**Table of maximum gap near the Fermi level and defect formation energy for gallium vacancies**

This entry lists 15 gallium vacancies together with their maximum gap near the Fermi level and defect formation energy, which I obtained from PBE calculations in Quantum ESPRESSO 7.5.

| crystal | crystal structure | defect | max. gap near the Fermi level (eV) | defect formation energy (eV) |
|---|---|---|---|---|
| Ga2O3 | C2/m | Ga vacancy (4-fold site), cell of 29 atoms | 1.74 | 9.0 |
| MgZnGa4O8 | F-43m | Ga vacancy, cell of 27 atoms | 2.09 | 8.7 |
| MgGa4CdO8 | F-43m | Ga vacancy, cell of 27 atoms | 1.73 | 8.6 |
| Al3GaO6 | R3 | Ga vacancy, cell of 39 atoms | 4.28 | 8.4 |
| AlGaO3 | R3c | Ga vacancy, cell of 39 atoms | 3.38 | 8.4 |
| MgAlGaO4 | R3m | Ga vacancy, cell of 27 atoms | 2.50 | 8.1 |
| TiGa2O5 | C2/c | Ga vacancy, cell of 31 atoms | 1.92 | 8.1 |
| Ga3NO3 | R-3m | Ga vacancy (next to 6 O), cell of 27 atoms | 1.92 | 7.2 |
| YScGaN3 | P3m1 | Ga vacancy, −3% biaxial strain in the (0001) plane, cell of 23 atoms | 0.84 | 5.7 |
| MnGa2O4 | spinel | Ga vacancy, cell of 27 atoms | 1.09 | 4.3 |
| GaIn3P4 | P-4m2 | Ga vacancy, +1.6% biaxial strain in the (001) plane, cell of 31 atoms | 0.51 | 4.1 |
| Ga2S3 | Cc | Ga vacancy (site 1 of 2), cell of 29 atoms | 1.32 | 3.7 |
| AlGa2As3 | P3m1 | Ga vacancy (site 1 of 2), cell of 23 atoms | 0.48 | 3.1 |
| GaB3P4 | P-43m | Ga vacancy, cell of 31 atoms | 0.28 | 2.6 |
| Ga2Cu2Se3S | C2 | Ga vacancy, cell of 31 atoms | 0.34 | 2.4 |

On the whole, the maximum gap near the Fermi level is larger where the defect formation energy is higher. Compare the Ga vacancy in Ga2O3 with the Ga vacancy in MgAlGaO4: the first has the higher defect formation energy (9.0 eV against 8.1 eV) and still the smaller maximum gap near the Fermi level (1.74 eV against 2.50 eV).

The Ga vacancy in Al3GaO6 has the largest maximum gap near the Fermi level in the table, 4.28 eV, and the Ga vacancy in GaB3P4 the smallest, 0.28 eV. Averaged over the 9 crystals that contain oxygen, the maximum gap near the Fermi level is 2.29 eV. For the rest it is 0.63 eV. The defect energies are for neutral defects, with atoms exchanged with the pure elements.